### Calculated distance to the site's neighbours and substitution energy of antimony-doped crystals

Calculations with r2SCAN+rVV10 in the unnamed code gave the distance to the site's neighbours and substitution energy of 10 antimony-doped crystals, which are listed here.

| crystal | crystal structure | defect | mean distance to neighbours (Å) | substitution energy (eV) |
|---|---|---|---|---|
| PtS | P4_2/m | Sb-doped, cell of 32 atoms | 2.6266 | 1.450 |
| CoSi | P2_13 | Sb-doped, cell of 32 atoms | 2.6505 | 6.863 |
| Mg2SiO4 | spinel | Sb-doped, cell of 56 atoms | 2.3028 | 8.418 |
| MoTe2 | – | Sb-doped, sheet, cell of 36 atoms | 2.7686 | 1.349 |
| SnS2 | CdI2 type | Sb-doped, −1.6% biaxial strain in the (0001) plane, cell of 54 atoms | 2.6019 | 1.328 |
| Ga2Se3 | I4_1md | Sb-doped, cell of 40 atoms | 2.6189 | 2.123 |
| BiFeO3 | R3c | Sb-doped, cell of 40 atoms | 1.9906 | 2.002 |
| PdSeS | P2_1/c | Sb-doped, cell of 24 atoms | 2.5384 | 0.192 |
| Mg2InAgS4 | I-42m | Sb-doped, cell of 40 atoms | 2.7239 | 5.206 |
| ZrSiO4 | I4_1/amd | Sb-doped, cell of 36 atoms | 1.9153 | 8.535 |

Sb-doped MoTe2 shows the largest distance to the site's neighbours, 2.7686 Å, while Sb-doped ZrSiO4 shows the smallest distance to the site's neighbours, 1.9153 Å. In these data, the distance to the site's neighbours gives no clear indication of the substitution energy.

The distance to the site's neighbours of Sb-doped CoSi (2.6505 Å) is close to that of Sb-doped Ga2Se3 (2.6189 Å), whereas the substitution energy differs markedly, at 6.863 eV and 2.123 eV. Averaged over the 3 crystals that contain oxygen, the distance to the site's neighbours is 2.0696 Å, against 2.6470 Å for the rest. All defects are neutral, and their energies refer to atoms exchanged with the pure elements.